Density of states near the Fermi level and work function of films with (110) faces

The density of states near the Fermi level and work function given here for 9 films with (110) faces are calculated values, obtained with PBEsol in GPAW.

\begin{tabular}{lrrrr}
\hline
crystal & crystal structure & film & DOS within 0.2 eV of the Fermi level (states/eV per atom) & work function (eV) \\
\hline
NiMo(110) & – & 11 Å, Ni at the surface & 1.0 & 4.4 \\
Ca(110) & – & 14 Å, Ca at the surface & 1.4 & 2.8 \\
Al5Co2(110) & – & 10 Å, Co at the surface & 0.6 & 4.7 \\
CuTe(110) & rock salt & 3.8 Å & 1.1 & 5.0 \\
MgSc6Al3Ag2(110) & – & 7 Å, Ag at the surface & 0.9 & 3.8 \\
Cu2SeO(110) & – & 8 Å, O at the surface & 0.9 & 5.6 \\
CrB4(110) & Immm & 4.9 Å & 0.5 & 5.3 \\
Mg2InAg(110) & – & 9 Å, Ag at the surface & 0.4 & 3.6 \\
Pd8Mo(110) & I4/mmm & 11.6 Å & 1.0 & 5.0 \\
\hline
\end{tabular}

Among the crystals listed, Ca(110) has the highest density of states near the Fermi level, at 1.4 states/eV per atom, and Mg2InAg(110) the lowest, at 0.4 states/eV per atom. Within this set, the work function gives no clear indication of the density of states near the Fermi level.